This table gives calculated values of the mean nearest-neighbour distance, elastic constant C44 and density for 7 crystals that contain nitrogen. The calculations were carried out with PBE in ABINIT.

| crystal | structure | mean nearest-neighbour distance (Å) | C44 (GPa) | density (g/cm³) |
|---|---|---|---|---|
| GaN | zinc blende | 1.97 | 144.3 | 5.9 |
| HfN | rock salt | 2.27 | 117.2 | 13.6 |
| InN | rock salt | 2.35 | 116.8 | 8.2 |
| ScN | zinc blende | 2.12 | 70.2 | 3.3 |
| ScAl2InN4 | P3m1 | 1.96 | 62.0 | 4.3 |
| MgGeN2 | P3m1 | 1.89 | 54.4 | 4.2 |
| Al2PN | P3m1 | 2.04 | 52.1 | 2.7 |

The values of elastic constant C44 span the interval between Al2PN, at 52.1 GPa, and GaN, at 144.3 GPa. A higher elastic constant C44 usually goes together with a higher density in this table. The comparison of GaN with HfN runs against this pattern. Although GaN has a higher elastic constant C44 (144.3 GPa versus 117.2 GPa), its density of 5.9 g/cm³ is lower than that of HfN (13.6 g/cm³).